### Table of formation energy and shear modulus, crystals that contain antimony

This table holds formation energy and shear modulus for 8 crystals that contain antimony, all calculated in SevenNet at the SevenNet-l3i5+D3(BJ) level.

| crystal | structure | formation energy (eV/atom) | shear modulus (GPa) |
|---|---|---|---|
| BiSb3Te4S2 | Cm | -0.26 | 16.74 |
| GaIn5Sb3As3 | Cm | -0.11 | 16.21 |
| GaInSb2 | P3m1 | -0.05 | 13.54 |
| GaIn4Sb5 | I-4 | -0.05 | 12.80 |
| AlIn3Sb4 | Cm | -0.05 | 12.79 |
| Sb2Se5 | C2/m | -0.06 | 9.60 |
| Hg3BiSbS2Cl8 | Cm | -0.81 | 9.44 |
| Sb2TeSe4 | C2/m | -0.11 | 8.32 |

The highest shear modulus in the table belongs to BiSb3Te4S2 (16.74 GPa), the lowest to Sb2TeSe4 (8.32 GPa). No clear link between shear modulus and formation energy appears in these data.

Mean shear modulus: 13.84 GPa for the 4 crystals that contain indium, 11.02 GPa for the rest. Sb2Se5 (9.60 GPa) and Hg3BiSbS2Cl8 (9.44 GPa) are close in shear modulus, yet their formation energy is -0.06 eV/atom and -0.81 eV/atom.